Data set on crystals that contain gallium: volume per atom and bulk modulus

Calculated values of volume per atom and bulk modulus are given for 14 crystals that contain gallium. All calculations were carried out in SevenNet at the SevenNet-l3i5 level.

```
crystal,structure,volume per atom (Å³),bulk modulus (GPa)
Rb8NbGaO8,C2/m,23.32,17
AlGa2InSe6,Cm,26.65,19
Li2Zn2GaSb,Pm,18.62,38
AlGaBi2,P3m1,33.45,39
Al2Ga2InSbAs4,Cm,26.16,56
GaInBAs3,P3m1,21.97,57
Sc6GaTe2,P-62m,22.81,72
SrAlGaGe2O8,P3,15.42,80
GaAlAs2,P4/mmm,19.00,80
Li4Al3GaO8,P1,10.64,89
AlGa3In2N6,Cm,12.91,154
Ga2InBiO6,P-3m1,12.90,156
Sc4Al3GaO12,R3,10.50,193
GaRu6Sn,P-6m2,14.83,244
```

The volumes per atom range from 10.50 Å³ for Sc4Al3GaO12 to 33.45 Å³ for AlGaBi2. In general, the bulk modulus is lower where the volume per atom is larger.

This does not hold for AlGaBi2 compared with Rb8NbGaO8. With a larger volume per atom, 33.45 Å³ versus 23.32 Å³, AlGaBi2 nonetheless has a higher bulk modulus, 39 GPa versus 17 GPa. For Sc6GaTe2 and Li2Zn2GaSb, the tendency is not followed either. Sc6GaTe2 is found to have the larger volume per atom of the two (22.81 Å³ and 18.62 Å³, respectively), whereas the bulk modulus calculated for Sc6GaTe2 (72 GPa) is higher than that calculated for Li2Zn2GaSb (38 GPa).